**Computed density and minimum optical phonon frequency for crystals of space group P3m1**

In this section I turn to 7 crystals of space group P3m1. Their density and minimum optical phonon frequency, as listed below, come from calculations with PET-OMAD-S that I carried out in UPET 0.3.1.

```
crystal,density (g/cm³),min. optical phonon at Γ (cm⁻¹)
NbSi7Ge4C4,4.46,-63
TiTaC,10.11,203
Al2GaSb2As,4.57,42
NbVB,6.67,227
B2SbAs,5.77,87
MgZnCdO3,5.26,59
TaSi5Ge3C3,5.14,-38
```

By and large, density and minimum optical phonon frequency move in the same direction in this table. A counterexample: TiTaC (density 10.11 g/cm³, minimum optical phonon frequency 203 cm⁻¹) and NbVB (density 6.67 g/cm³, minimum optical phonon frequency 227 cm⁻¹). The density of TiTaC is higher, yet its minimum optical phonon frequency is lower. No crystal in the table exceeds NbVB in minimum optical phonon frequency (227 cm⁻¹), and none falls below NbSi7Ge4C4 (-63 cm⁻¹). Following common practice, I write imaginary phonon frequencies with a minus sign. Whenever the table contains such a value, the structure cannot be stable in this arrangement.